For each of 10 films with (11-20) faces, the table gives the work function and density of states near the Fermi level, computed with r2SCAN using the VASP 6.6.1 code. The structures used here come from an earlier relaxation with PBEsol, a different method from the one used for the values.

| crystal | crystal structure | film | work function (eV) | DOS within 0.2 eV of the Fermi level (states/eV per atom) |
|---|---|---|---|---|
| La2Ni2I(11-20) | P-6m2 | 8.1 Å | 2.96 | 1.090 |
| PtSn(11-20) | NiAs type | 4.1 Å | 4.84 | 0.512 |
| ZnCuSe2(11-20) | R3m | 3.9 Å | 5.96 | 0.797 |
| ZrTi2CN2(11-20) | P3m1 | 6.2 Å | 3.22 | 0.440 |
| Lu2Hf3B10(11-20) | – | 8 Å, Lu at the surface | 3.26 | 0.308 |
| MnSb(11-20) | NiAs type | 6.0 Å | 4.41 | 0.414 |
| TaN(11-20) | WC type | 5.9 Å | 4.50 | 0.544 |
| HfTa(11-20) | R-3m | 9.1 Å | 3.30 | 1.207 |
| ZrWN2(11-20) | P-6m2 | 5.5 Å | 3.10 | 0.199 |
| Au3Pd2Pt(11-20) | – | 8 Å, Pt at the surface | 5.25 | 0.992 |

The density of states near the Fermi level spans the range from 0.199 states/eV per atom for ZrWN2(11-20) to 1.207 states/eV per atom for HfTa(11-20). As far as this table goes, the density of states near the Fermi level and the work function seem to be unrelated. Those 3 crystals that contain nitrogen come out at 0.394 states/eV per atom for the mean density of states near the Fermi level, and the remaining crystals at 0.760 states/eV per atom.